**Crystals of space group I-4: lattice parameter a and basal-plane lattice thermal conductivity at 300 K**

We calculated the lattice parameter a and basal-plane lattice thermal conductivity at 300 K of 8 crystals of space group I-4 with PET-OMat-S, using UPET 0.3.1. The results are collected in the table.

| crystal | a (Å) | basal-plane lattice thermal conductivity at 300 K (W/(m K)) |
|---|---|---|
| AlGaIn2N4 | 4.7811 | 49.7 |
| Al2CdS4 | 5.6402 | 6.2 |
| Cu2ZnSnSe4 | 5.7661 | 5.4 |
| LiCdPS4 | 6.0685 | 1.9 |
| LiGeBO4 | 4.5593 | 17.0 |
| Al2HgS4 | 5.6372 | 2.3 |
| ZnCu2PbSe4 | 5.8266 | 3.7 |
| BAsO4 | 4.5862 | 45.3 |

On the whole, the basal-plane lattice thermal conductivity at 300 K tended to be lower where the lattice parameter a was larger. Comparing AlGaIn2N4 with LiGeBO4 gave an exception. AlGaIn2N4 had a larger lattice parameter a, 4.7811 Å against 4.5593 Å, and still a basal-plane lattice thermal conductivity at 300 K that was higher, 49.7 W/(m K) against 17.0 W/(m K).